# Computed maximum zone-centre phonon frequency without LO shift, volume per atom and minimum optical phonon frequency across crystals that contain hafnium

For 7 crystals that contain hafnium, the table gives the maximum zone-centre phonon frequency without LO shift, volume per atom and minimum optical phonon frequency. These are calculated values, obtained with LDA in VASP 6.6.1.

| crystal | max. phonon at Γ, no LO shift (cm⁻¹) | volume per atom (Å³) | min. optical phonon at Γ (cm⁻¹) |
|---|---|---|---|
| HfO2 (Pca2_1) | 751.7 | 10.65 | 127.77 |
| HfO2 (P2_1/c) | 783.5 | 11.03 | 125.73 |
| HfWC2 (R-3m) | 720.1 | 10.92 | 105.02 |
| HfO2 (P4_2/mnm) | 817.9 | 12.09 | 97.70 |
| HfSe2 (P4_2/nmc) | 237.0 | 22.40 | -43.97 |
| ZrHf2Ge3O9 (P4/mmm) | 839.3 | 13.18 | -244.79 |
| LiHf2BiO6 (Fm-3m) | 933.1 | 13.10 | -301.14 |

Of all entries, HfSe2 has the largest volume per atom (22.40 Å³) and HfO2 (Pca2_1) has the smallest volume per atom (10.65 Å³). The volume per atom mostly runs against the minimum optical phonon frequency. Crystals whose minimum optical phonon frequency is higher generally show a smaller volume per atom. There are exceptions, HfSe2 among them. Its minimum optical phonon frequency (-43.97 cm⁻¹) is higher than that of LiHf2BiO6 (-301.14 cm⁻¹), while its volume per atom (22.40 Å³) is larger than that of LiHf2BiO6 (13.10 Å³). In the phonon table, a negative frequency stands for an imaginary one. An imaginary frequency means the structure is not stable in this form.